# Crystals that contain rubidium, calculated formation energy, maximum atomic spin moment and volume per atom

For 15 crystals that contain rubidium, VASP calculations at the PBE level give the formation energy, maximum atomic spin moment and volume per atom shown below. The mean atomic mass is not a calculated result. It follows from the formula.

| crystal | mean atomic mass (u) | formation energy (eV/atom) | max. spin moment of an atom (μB) | volume per atom (Å³) |
|---|---|---|---|---|
| RbGaCuN2 (P-4m2) | 49 | 0.282 | 0.38 | 18.0 |
| RbIn2Ni4 (I4/mcm) | 79 | 0.066 | 0.00 | 18.7 |
| RbCaFe4As4 (P4/mmm) | 65 | -0.408 | 1.53 | 19.5 |
| RbCaCr4As4 (P4/mmm) | 63 | -0.320 | 2.42 | 21.7 |
| Rb4Co7Ge2 (R-3m) | 69 | 0.559 | 1.83 | 24.8 |
| CsRbCoAs2 (Cmcm) | 85 | -0.283 | 1.11 | 32.4 |
| Rb4VS4 (P-43m) | 58 | -1.045 | 0.96 | 33.5 |
| Rb5MnGe8 (R-3m) | 76 | -0.091 | 3.61 | 33.6 |
| Rb2MnInP2 (Cmce) | 67 | -0.255 | 3.62 | 34.6 |
| RbFeTe2 (C2/c) | 99 | -0.489 | 2.93 | 36.3 |
| Rb6KMnAs4 (Pmn2_1) | 76 | -0.272 | 2.57 | 37.3 |
| Rb4MoSe3S (R3m) | 79 | -0.833 | 1.43 | 37.4 |
| Rb2CoBi2 (Cmcm) | 130 | -0.069 | 1.24 | 37.8 |
| Rb3NiSn4 (Pmmn) | 99 | -0.184 | 0.00 | 39.2 |
| Rb4NiBi2 (C222_1) | 117 | -0.153 | 0.86 | 44.7 |

The highest formation energy belongs to Rb4Co7Ge2 (0.559 eV/atom), the lowest to Rb4VS4 (-1.045 eV/atom). In this table, formation energy and maximum atomic spin moment show no clear relation. For the 3 crystals that contain cobalt, the mean formation energy comes to 0.069 eV/atom. The remaining crystals give -0.308 eV/atom.